For 16 crystals that contain lithium we have calculated the band gap and effective electron mass with r2SCAN, using VASP 6.6.1, and the results are collected in the following table.

```
crystal     structure  band gap (eV)  electron mass (mₑ)
LiZrAlPd        F-43m           0.95                1.06
Li2GeN2        I4/mmm           1.53                0.46
Sr2LiAuO4      P4/mmm           1.67                1.09
Li2AlInTe4        I-4           2.15                0.53
NaLiY2S4           Cm           2.15                0.51
LiCrO2           R-3m           2.19                1.18
Li2TaNbO6        P4/m           2.49                0.48
LiInS2          I-42d           2.74                0.33
LiZr2AlO6        Pmm2           2.79                0.57
Li3SbO4         P-43n           3.06                0.54
CsLi3S2         P-3m1           3.08                0.44
KLiNb2O6           R3           3.25                1.08
Li6ZnS4        P6_3mc           3.51                0.37
Li8Se3SO16         P1           5.08                0.85
Na3LiCl4        P-43m           5.72                0.50
LiHF2            R-3m           9.24                0.76
```

- Within this set of crystals, the band gap and the effective electron mass vary without any clear connection between them.
- The crystals NaLiY2S4 and LiCrO2 have nearly the same band gap, 2.15 eV and 2.19 eV, yet their effective electron mass differs clearly, at 0.51 mₑ for NaLiY2S4 and 1.18 mₑ for LiCrO2.
- The effective electron mass ranges from 0.33 mₑ for LiInS2 up to 1.18 mₑ for LiCrO2.
- Averaging over the 7 crystals that contain oxygen, we obtain an effective electron mass of 0.83 mₑ, whereas the rest of the table gives 0.55 mₑ.